# Calculated maximum shift of a host atom and defect formation energy of point defects in crystals that contain platinum

The table lists the maximum shift of a host atom and defect formation energy of 7 point defects in crystals that contain platinum, calculated with r2SCAN+D3(BJ)-ATM in the unnamed code.

```
crystal      crystal structure                                              defect  max. shift of a host atom (Å)  defect formation energy (eV)
Zr2PtIr3Si4              P-4m2                   Zr interstitial, cell of 31 atoms                            1.0                           4.6
PdPt                    P4/mmm                    O interstitial, cell of 33 atoms                            0.3                           1.2
K2PtCl4                 P4/mmm                         K vacancy, cell of 27 atoms                            0.1                           4.8
HfPtSi            half-Heusler                        Pt vacancy, cell of 23 atoms                            0.3                           3.3
PtSnSe2S2                 P3m1  Sn-on-Se antisite (next to 3 Pt), cell of 24 atoms                            0.2                           1.2
NaPt3B                  P6/mmm         Na vacancy (14-fold site), cell of 29 atoms                            0.4                           1.8
PdPt5Se12                 C2/m                   Pt interstitial, cell of 37 atoms                            1.4                           1.7
```

In this table there is no clear relation between the maximum shift of a host atom and the defect formation energy. The defects are neutral, and their energies are for atoms exchanged with the pure elements.